### Data for crystals that contain silver: Poisson's ratio, elastic constant C33, density of states near the Fermi level and elastic constant C11

Listed here are the Poisson's ratio, elastic constant C33, density of states near the Fermi level and elastic constant C11 of 13 crystals that contain silver, each value calculated with PBEsol in the unnamed plane-wave code.

| crystal | structure | Poisson's ratio | C33 (GPa) | DOS within 0.2 eV of the Fermi level (states/eV per atom) | C11 (GPa) |
|---|---|---|---|---|---|
| AgRhIr2 | P3m1 | 0.315 | 420.7 | 0.945 | 513 |
| AgRh3 | P4/mmm | 0.293 | 296.7 | 1.010 | 419 |
| Ag2Pd7 | P-31m | 0.362 | 290.0 | 1.379 | 281 |
| NiCu2Ag | P4/mmm | 0.351 | 195.0 | 0.533 | 210 |
| LaAg3B2 | P6/mmm | 0.311 | 173.1 | 0.469 | 194 |
| Al3Ag | P4/mmm | 0.300 | 169.4 | 0.309 | 167 |
| TiCuAg2 | P3m1 | 0.385 | 206.9 | 0.562 | 164 |
| HfAgSn | P-62m | 0.368 | 133.6 | 0.765 | 151 |
| LiAg2 | CdI2 type | 0.340 | 114.1 | 0.278 | 143 |
| Ag4TeSe5 | I4/m | 0.359 | 157.2 | 0.449 | 129 |
| CuAgGe2 | P-3m1 | 0.365 | 159.6 | 0.354 | 125 |
| Ag2AuSn | P-3m1 | 0.395 | 149.4 | 0.300 | 120 |
| AgInTe2 | R3m | 0.386 | 63.1 | 0.183 | 62 |

No crystal here has a density of states near the Fermi level above that of Ag2Pd7 (1.379 states/eV per atom) or below that of AgInTe2 (0.183 states/eV per atom). As a rule, the density of states near the Fermi level and the elastic constant C11 rise together in this table, though not in every case. I note HfAgSn and LaAg3B2 as one departure from the rule. The density of states near the Fermi level of HfAgSn (0.765 states/eV per atom) is higher than that of LaAg3B2 (0.469 states/eV per atom), and still its elastic constant C11, 151 GPa, is lower than 194 GPa.